Calculated mean nearest-neighbour distance, density of states near the Fermi level and density of crystals of two elements

Each row is one of 10 crystals of two elements. The columns give the mean nearest-neighbour distance, density of states near the Fermi level and density. These were calculated in the unnamed code with r2SCAN+rVV10.

```
crystal  structure  mean nearest-neighbour distance (Å)  DOS within 0.2 eV of the Fermi level (states/eV per atom)  density (g/cm³)
NbSi2         Cmcm                               2.5128                                                       0.38            5.527
MoP2        Cmc2_1                               2.2648                                                       0.16            5.961
NiSi          Pnma                               2.2598                                                       0.25            6.098
TaS2      P6_3/mmc                               2.4684                                                       0.72            6.995
TiNi5        F-43m                               2.4120                                                       0.97            8.360
NiSn          Pnma                               2.5090                                                       0.28            8.954
Cu7Rh        Fm-3m                               2.5466                                                       0.44            9.736
NiMo          R-3m                               2.6436                                                       1.15            9.791
CuRu5        P-6m2                               2.6033                                                       0.81           11.927
Ni4W          I4/m                               2.5003                                                       0.86           12.356
```

The density and the density of states near the Fermi level tend to rise together. A higher density mostly goes with a higher density of states near the Fermi level. One exception is NiSi. It has a higher density than NbSi2 (6.098 g/cm³ against 5.527 g/cm³), but a lower density of states near the Fermi level (0.25 states/eV per atom against 0.38 states/eV per atom). The trend likewise fails for NiSn and TaS2. With 8.954 g/cm³, NiSn has a higher density than TaS2 at 6.995 g/cm³. But NiSn has a lower density of states near the Fermi level: 0.28 states/eV per atom against 0.72 states/eV per atom.